The surface energy and work function of films with (110) faces that contain nitrogen

Listed below are 8 films with (110) faces that contain nitrogen together with their surface energy and work function, as calculated in VASP 6.6.1 at the PBE level.

```
crystal         crystal structure    film  surface energy (J/m²)  work function (eV)
HfN(110)                rock salt  12.8 Å                   2.69               3.764
Fe2NiNO(110)                 I4mm   4.0 Å                   0.76               4.403
Hf2TiN3(110)               I4/mmm   6.7 Å                   1.41               2.318
Hf3TiC2N2(110)               P4mm  11.4 Å                   1.45               3.003
TiCrN2(110)                P4/mmm   8.4 Å                   1.15               3.361
Zr2CN(110)                 P4/mmm  11.6 Å                   1.44               2.887
Hf5CN4(110)                  I4/m  15.3 Å                   2.06               2.595
WMoN(110)                    P2/m   4.9 Å                   1.68               4.606
```

Sorting the crystals by surface energy does not bring any clear order to the work function. The surface energy ranges from 0.76 J/m² for Fe2NiNO(110) up to 2.69 J/m² for HfN(110).